## Data set on crystals of the CdI2 type, with density of states near the Fermi level, volume per atom and lattice parameter c

The table lists density of states near the Fermi level, volume per atom and lattice parameter c for 14 crystals of the CdI2 type, all calculated with rVV10 in the unnamed code.

| crystal | DOS within 0.2 eV of the Fermi level (states/eV per atom) | volume per atom (Å³) | c (Å) |
|---|---|---|---|
| WTe2 | 0.4 | 26.78 | 7.194 |
| FeI2 | 1.1 | 31.51 | 6.692 |
| VTe2 | 0.9 | 26.58 | 6.543 |
| TaSe2 | 0.6 | 22.78 | 6.332 |
| Al2Ru | 0.6 | 15.18 | 6.291 |
| ReTe2 | 0.7 | 26.71 | 6.270 |
| VSe2 | 0.5 | 20.80 | 6.179 |
| FeBr2 | 1.0 | 25.03 | 6.176 |
| Se2C | 0.7 | 17.58 | 6.118 |
| Al2Ni | 0.4 | 13.86 | 6.117 |
| TaS2 | 0.5 | 19.93 | 5.951 |
| NbS2 | 0.6 | 19.86 | 5.917 |
| NiSe2 | 0.5 | 19.05 | 5.016 |
| TaO2 | 0.7 | 12.77 | 4.670 |

A tendency showed between lattice parameter c and volume per atom: the two mostly rose together. Al2Ru and TaS2 did not fit the tendency. Al2Ru had the larger lattice parameter c, 6.291 Å against 5.951 Å, and still the smaller volume per atom, 15.18 Å³ against 19.93 Å³. A further case was recorded for Al2Ni and NiSe2. Of the two, Al2Ni had the larger lattice parameter c, at 6.117 Å against 5.016 Å. Its volume per atom, however, was smaller: 13.86 Å³ for Al2Ni against 19.05 Å³ for NiSe2. Down the group (TaO2 12.77 Å³, TaS2 19.93 Å³, TaSe2 22.78 Å³), the volume per atom went up step by step. A mean volume per atom of 26.69 Å³ was found for the 3 crystals that contain tellurium, and of 19.85 Å³ for the others.